All values in the following table come from optB88-vdW calculations in SIESTA 5.4.2 and give the density of states near the Fermi level, density and mean nearest-neighbour distance of 8 elemental crystals.

\begin{tabular}{lrrrr}
\hline
crystal & structure & DOS within 0.2 eV of the Fermi level (states/eV per atom) & density (g/cm³) & mean nearest-neighbour distance (Å) \\
\hline
Ir & Fd-3m & 1.8 & 20.231 & 2.7050 \\
Ta & Pm-3n & 1.1 & 16.178 & 2.7264 \\
Ru & fcc & 1.1 & 12.019 & 2.7029 \\
Ag & hcp & 0.3 & 10.022 & 2.9305 \\
Cd & R-3m & 0.3 & 8.370 & 3.0626 \\
Zn & R-3m & 0.3 & 7.586 & 2.6744 \\
Sc & hcp & 2.0 & 3.113 & 3.1849 \\
Li & hcp & 0.5 & 0.583 & 3.0234 \\
\hline
\end{tabular}

We could not find any clear connection between the density and the density of states near the Fermi level in these crystals.